## Computed maximum shift of a host atom, gap between filled and empty levels and defect formation energy for point defects in crystals that contain yttrium

The table lists maximum shift of a host atom, gap between filled and empty levels and defect formation energy for 10 point defects in crystals that contain yttrium. We compute all values with r2SCAN in the unnamed code.

```
crystal    crystal structure                                               defect  max. shift of a host atom (Å)  gap between filled and empty levels (eV)  defect formation energy (eV)
LaY3O6                  P3m1     La-on-Y antisite (site 3 of 3), cell of 30 atoms                           0.11                                     4.554                           0.5
Y2CN2O2             P6_3/mmc                     O interstitial, cell of 43 atoms                           0.96                                     3.445                           0.8
YGaIn2N4                  Cm                   Ga-on-Y antisite, cell of 32 atoms                           0.24                                     0.746                           2.2
YGa2N3                  P3m1           Ga vacancy (site 1 of 2), cell of 23 atoms                           0.30                                     0.535                           6.7
LaYNb2O8                  C2                    Nb interstitial, cell of 25 atoms                           0.29                                     0.488                           2.8
YNbO4                   C2/c                          Y vacancy, cell of 23 atoms                           0.34                                     0.375                          15.8
YPdBi           half-Heusler                         Bi vacancy, cell of 23 atoms                           0.08                                     0.000                           3.8
LaYAl2O6                 R32                          Y vacancy, cell of 39 atoms                           0.21                                     0.000                          13.1
YSc3AlN5                  Cm   N vacancy (next to 4 Sc and 2 Y), cell of 49 atoms                           0.10                                     0.000                           4.1
YSc2Ga2N5               R-3m  N vacancy (next to 3 Ga and 3 Sc), cell of 29 atoms                           0.09                                     0.000                           3.1
```

We see a general tendency for a larger gap between filled and empty levels to go with a lower defect formation energy. Not every pair follows the pattern. For the Ga vacancy in YGa2N3 and the N vacancy in YSc2Ga2N5, the gaps between filled and empty levels are 0.535 eV and 0.000 eV, so the Ga vacancy in YGa2N3 has the larger gap between filled and empty levels, yet the defect formation energies are 6.7 eV and 3.1 eV, and the defect formation energy of the Ga vacancy in YGa2N3 is the higher one.

One more counterexample comes from the Y vacancy in YNbO4 and the Bi vacancy in YPdBi. For gap between filled and empty levels, we get 0.375 eV for the Y vacancy in YNbO4 and 0.000 eV for the Bi vacancy in YPdBi. For defect formation energy, we get 15.8 eV for the Y vacancy in YNbO4 and 3.8 eV for the Bi vacancy in YPdBi. So the Y vacancy in YNbO4 has the larger gap between filled and empty levels but the higher defect formation energy. The defect formation energy is highest for the Y vacancy in YNbO4 (15.8 eV) and lowest for the La-on-Y antisite in LaY3O6 (0.5 eV). All defects here are neutral. Their energies assume that atoms are exchanged with the pure elements.